For 17 crystals of two elements, the volume per atom and bulk modulus were computed with SevenNet-l3i5. The program used was SevenNet 0.13.0. The table summarises the results.

```
crystal   structure  volume per atom (Å³)  bulk modulus (GPa)
PbTe      rock salt                  35.4               39.21
SiSn3         P-4m2                  31.5               42.72
Ca3Ga         Fm-3m                  30.0               25.75
YAs       rock salt                  24.9               75.89
SiGe9          Imm2                  23.4               65.45
Sc3Tl    Cu3Au type                  23.2               70.41
Si7Ge          Pmm2                  20.8               88.82
ZnS       rock salt                  16.8               88.22
TaW5           Cmmm                  16.4              306.11
TiMo      CsCl type                  15.9              210.70
FePd3    Cu3Au type                  14.8              186.51
Sb3N5          Cmcm                  14.1              150.68
NiPd           Pmmn                  13.2              183.44
Ni3Au          R-3m                  13.2              170.91
InN       rock salt                  13.1              153.60
Ni3Pd        P2_1/m                  12.1              183.07
HfO2       P4_2/nmc                  11.3              174.05
```

Among these crystals, the volume per atom is largest for PbTe and smallest for HfO2, with values of 35.4 Å³ and 11.3 Å³ respectively. Broadly speaking, the volume per atom decreases as the bulk modulus increases in this set, so that a higher bulk modulus generally means a smaller volume per atom. The trend does not hold for TaW5 and InN. Although the bulk modulus of TaW5 is higher (306.11 GPa compared with 153.60 GPa), its volume per atom of 16.4 Å³ is larger than the 13.1 Å³ of InN. If we separate the 3 crystals that contain nickel from the rest, we find an average volume per atom of 12.8 Å³ for this group and 20.8 Å³ for the remaining crystals.